**Tabulated net spin moments per atom of crystals of space group C2/m**

Calculations with r2SCAN, carried out in VASP 6.6.1, provide the net spin moments per atom of the 10 crystals of space group C2/m listed below. All crystal structures had been relaxed with PBEsol before the present calculations were made. The mean atomic mass is included for reference. It is determined by the formula, not by the calculations.

```
crystal,net moment per atom (μB),mean atomic mass (u)
MnSb4,0.56,108.40
Al3CoIr2,0.10,87.39
Hf4Cr3N7,0.58,69.14
Sr4IrRuO8,0.22,55.13
Na2IrO3,0.17,47.70
Li2IrO3,0.17,42.35
HfTi2NbO8,0.08,41.26
KCrO2,0.00,30.77
NaCrO2,0.00,26.75
LiCrO2,0.00,22.73
```

Averaged over the 7 crystals that contain oxygen, the net spin moment per atom is 0.09 μB. For the others, the average is 0.41 μB. In general, crystals with a higher mean atomic mass also have a larger net spin moment per atom, although the relation is not strict. This does not hold for Al3CoIr2 and Sr4IrRuO8. The mean atomic mass is 87.39 u for Al3CoIr2 and 55.13 u for Sr4IrRuO8, whereas the net spin moment per atom is 0.10 μB for Al3CoIr2 and 0.22 μB for Sr4IrRuO8, so that the net spin moment per atom of Al3CoIr2 is smaller.